## Calculated minimum optical phonon frequency, minimum direct gap and maximum zone-centre phonon frequency without LO shift of crystals of two elements

Runs with PBE+D4 in CP2K give the minimum optical phonon frequency, minimum direct gap and maximum zone-centre phonon frequency without LO shift of 12 crystals of two elements shown below. The atomic mass column needs no calculation. Each value derives from the formula.

| crystal | min. optical phonon at Γ (cm⁻¹) | minimum direct gap (eV) | mean atomic mass (u) | max. phonon at Γ, no LO shift (cm⁻¹) |
|---|---|---|---|---|
| SiO2 (P3_221) | 131 | 6.573 | 20.03 | 1104 |
| GaSe (P-6m2) | 90 | 0.759 | 74.35 | 335 |
| SbO2 (C2/c) | 81 | 1.989 | 51.25 | 695 |
| InS (R3m) | 47 | 0.608 | 73.44 | 291 |
| ZnO (P4_2/mnm) | 41 | 0.770 | 40.69 | 563 |
| CdS (wurtzite) | 37 | 1.173 | 72.23 | 295 |
| InSe (R3m) | 36 | 0.269 | 96.90 | 224 |
| InTe (R3m) | 31 | 0.249 | 121.21 | 205 |
| CdTe (wurtzite) | 22 | 0.725 | 120.00 | 146 |
| InTe (P-6m2) | 10 | 0.193 | 121.21 | 204 |
| InSe (P6_3/mmc) | 10 | 0.340 | 96.90 | 226 |
| GaTe (P-6m2) | -51 | 0.446 | 98.66 | 328 |

The highest maximum zone-centre phonon frequency without LO shift belongs to SiO2 (1104 cm⁻¹), the lowest to CdTe (146 cm⁻¹). Crystals with a higher mean atomic mass tend to have a lower maximum zone-centre phonon frequency without LO shift. Exceptions exist, among them GaSe and CdS. The mean atomic mass of GaSe is higher (74.35 u versus 72.23 u), while its maximum zone-centre phonon frequency without LO shift is higher (335 cm⁻¹ versus 295 cm⁻¹). A further exception involves GaTe and InS. Of the two, GaTe has the higher mean atomic mass (98.66 u versus 73.44 u) and yet the higher maximum zone-centre phonon frequency without LO shift (328 cm⁻¹ versus 291 cm⁻¹). Replacing one element by the next one down its group lowers the maximum zone-centre phonon frequency without LO shift each time: InS 291 cm⁻¹, InSe (R3m) 224 cm⁻¹, InTe (R3m) 205 cm⁻¹.

Negative entries in the table mark imaginary frequencies. They show that this form of the structure is not stable.